Here we look at 12 indium-doped crystals that contain selenium. For each one the table gives substitution energy and maximum gap near the Fermi level, calculated with PBE using VASP 6.6.1.

| crystal | crystal structure | defect | substitution energy (eV) | max. gap near the Fermi level (eV) |
|---|---|---|---|---|
| ZnCdSeS | P3m1 | In-doped, cell of 32 atoms | 0.801 | 0.72 |
| Cd6SeS5 | P3m1 | In-doped, cell of 36 atoms | 0.675 | 0.84 |
| Cd2SeS | P3m1 | In-doped, −2.4% biaxial strain in the (0001) plane, cell of 36 atoms | 0.691 | 0.54 |
| ZnCd3Se2S2 | Pm | In-doped, cell of 32 atoms | 0.752 | 0.56 |
| SnSe2O6 | Pa-3 | In-doped, cell of 36 atoms | 1.873 | 2.67 |
| Zn5Te3Se2 | R3m | In-doped, cell of 30 atoms | 1.162 | 0.58 |
| Zn3CdSe4 | P-43m | In-doped, cell of 32 atoms | 1.016 | 0.77 |
| Zn4TeSe3 | P-43m | In-doped, cell of 32 atoms | 1.238 | 0.58 |
| Ge2SnTeSe2 | P3m1 | In-doped, cell of 24 atoms | 0.102 | 0.20 |
| MgZnSe2 | P-4m2 | In-doped, cell of 32 atoms | 2.410 | 1.43 |
| ZnBeSe2 | I-42d | In-doped, cell of 32 atoms | 1.688 | 1.68 |
| Zn2SeS | P-4m2 | In-doped, cell of 32 atoms | 1.543 | 1.14 |

Compare the columns for substitution energy and maximum gap near the Fermi level. Where the substitution energy is higher, the maximum gap near the Fermi level is mostly larger too. The tendency does not hold everywhere. Take In-doped Zn5Te3Se2 and In-doped Cd6SeS5. The substitution energy of In-doped Zn5Te3Se2 is 1.162 eV and that of In-doped Cd6SeS5 is 0.675 eV, so In-doped Zn5Te3Se2 has the higher substitution energy. Even so, the maximum gap near the Fermi level of In-doped Zn5Te3Se2 is smaller than that of In-doped Cd6SeS5, 0.58 eV compared with 0.84 eV. Two points apply to the defects. They are neutral, and their energies are for exchange of atoms with the pure elements.